### Lattice parameter a, band gap and formation energy in a set of crystals of space group Pmn2_1 that contain tin

The table below lists the lattice parameter a, band gap and formation energy of 9 crystals of space group Pmn2_1 that contain tin, as calculated with rev-vdW-DF2 in VASP.

```
crystal    a (Å)  band gap (eV)  formation energy (eV/atom)
WSnS4     3.4504           0.00                     -0.5349
WSnSe4    3.5880           0.00                     -0.2812
GeSnSeS   3.9431           0.77                     -0.4247
GeSnPI    3.9602           0.88                     -0.2999
InNiCuSn  4.1714           0.00                      0.0495
HgSnTeS   4.2587           0.00                     -0.1342
NiCuPdSn  4.3978           0.00                     -0.2216
NiCuAuSn  4.4084           0.00                     -0.0724
NiCuAgSn  4.4274           0.00                     -0.0081
```

As the formation energy increases, the lattice parameter a mostly increases too. Compare InNiCuSn with NiCuPdSn. The formation energy is higher for InNiCuSn (0.0495 eV/atom, against -0.2216 eV/atom), while the lattice parameter a of InNiCuSn is smaller (4.1714 Å, against 4.3978 Å). A mean lattice parameter a of 4.3513 Å is found for the 4 crystals that contain nickel, compared with 3.8401 Å for the rest. The largest lattice parameter a is found for NiCuAgSn and the smallest for WSnS4.